Sheets that contain lead and their calculated electron affinity, band gap and ionisation energy

The table lists the electron affinity, band gap and ionisation energy of 9 sheets that contain lead. All values were calculated with HSE06 in VASP 6.6.1. All structures had already been relaxed with LDA. This is a different method from the one used for the values.

```
crystal  electron affinity (eV)  band gap (eV)  ionisation energy (eV)
Pb2SeS                    2.691            1.8                    4.54
PbS                       2.375            2.3                    4.68
GePbS2                    2.605            2.0                    4.61
PbO                       1.711            3.7                    5.38
TaVPbS6                   5.371            1.1                    6.43
PbBr2                     3.778            3.7                    7.45
PbI2                      3.403            3.3                    6.68
PbIBr                     3.661            3.2                    6.87
TiPbBr6                   4.792            2.4                    7.16
```

- In most cases, the crystal with the larger electron affinity also has the higher ionisation energy.
- Compare Pb2SeS with PbO. The electron affinity is larger for Pb2SeS (2.691 eV against 1.711 eV). The ionisation energy is lower for Pb2SeS (4.54 eV against 5.38 eV). This runs against the tendency.
- The largest electron affinity belongs to TaVPbS6. The smallest electron affinity belongs to PbO.